**Volume per atom, density and formation energy of crystals of space group Pmm2 that contain ruthenium from calculation**

We calculated the volume per atom, density and formation energy of 7 crystals of space group Pmm2 that contain ruthenium using SevenNet-l3i5 as implemented in SevenNet, and the results are collected in the following table. The mean atomic mass requires no calculation, as it is fixed by the chemical formula.

```
crystal    volume per atom (Å³)  density (g/cm³)  formation energy (eV/atom)  mean atomic mass (u)
Ni3Ru5Ge4                  13.4           10.000                       -0.17                    81
NiRu11                     13.8           11.744                        0.04                    98
RhRu11                     13.9           12.062                        0.00                   101
RuWCN                      10.2           12.606                        0.27                    78
PtRu11                     14.1           12.831                        0.01                   109
IrRu11                     14.0           12.899                       -0.01                   109
PtRuW2                     15.3           17.995                       -0.16                   166
```

The volume per atom ranges from 10.2 Å³ for RuWCN to 15.3 Å³ for PtRuW2. In general, a higher mean atomic mass goes along with a larger volume per atom in this set.